The table lists the minimum optical phonon frequency, volume per atom and density of 13 crystals of space group C2/m, calculated with PET-MAD-S 1.6+D3(BJ) in UPET.

```json
[
  {"crystal": "Al4RuOs", "min. optical phonon at Γ (cm⁻¹)": 129.67, "volume per atom (Å³)": 13.61, "density (g/cm³)": 8.12},
  {"crystal": "CdHgI4", "min. optical phonon at Γ (cm⁻¹)": 31.68, "volume per atom (Å³)": 36.05, "density (g/cm³)": 6.30},
  {"crystal": "AuBiCl4", "min. optical phonon at Γ (cm⁻¹)": -139.72, "volume per atom (Å³)": 27.67, "density (g/cm³)": 5.48},
  {"crystal": "InS", "min. optical phonon at Γ (cm⁻¹)": 56.02, "volume per atom (Å³)": 22.90, "density (g/cm³)": 5.33},
  {"crystal": "As2Se3", "min. optical phonon at Γ (cm⁻¹)": 45.18, "volume per atom (Å³)": 24.29, "density (g/cm³)": 5.29},
  {"crystal": "CdHgCl4", "min. optical phonon at Γ (cm⁻¹)": 34.32, "volume per atom (Å³)": 25.24, "density (g/cm³)": 4.99},
  {"crystal": "AgBiCl4", "min. optical phonon at Γ (cm⁻¹)": 28.55, "volume per atom (Å³)": 27.24, "density (g/cm³)": 4.66},
  {"crystal": "SbBr3", "min. optical phonon at Γ (cm⁻¹)": -40.78, "volume per atom (Å³)": 33.37, "density (g/cm³)": 4.50},
  {"crystal": "Nb2Sn3S10", "min. optical phonon at Γ (cm⁻¹)": 37.20, "volume per atom (Å³)": 22.12, "density (g/cm³)": 4.32},
  {"crystal": "TiSn4S10", "min. optical phonon at Γ (cm⁻¹)": -26.83, "volume per atom (Å³)": 22.29, "density (g/cm³)": 4.19},
  {"crystal": "TiSn2S6", "min. optical phonon at Γ (cm⁻¹)": 14.80, "volume per atom (Å³)": 21.79, "density (g/cm³)": 4.04},
  {"crystal": "GaS", "min. optical phonon at Γ (cm⁻¹)": 69.07, "volume per atom (Å³)": 21.61, "density (g/cm³)": 3.91},
  {"crystal": "MgC2", "min. optical phonon at Γ (cm⁻¹)": 165.75, "volume per atom (Å³)": 12.04, "density (g/cm³)": 2.22}
]
```

A higher minimum optical phonon frequency mostly goes with a smaller volume per atom. The tendency does not hold for As2Se3 compared with TiSn2S6. With minimum optical phonon frequency values of 45.18 cm⁻¹ and 14.80 cm⁻¹, their volumes per atom are 24.29 Å³ and 21.79 Å³, so the volume per atom of As2Se3 is larger. Of the crystals listed, MgC2 has the highest minimum optical phonon frequency, at 165.75 cm⁻¹, and AuBiCl4 the lowest, at -139.72 cm⁻¹.

In the table of phonon frequencies, negative values are used to denote imaginary frequencies. Where these appear, the structure is not stable in this form.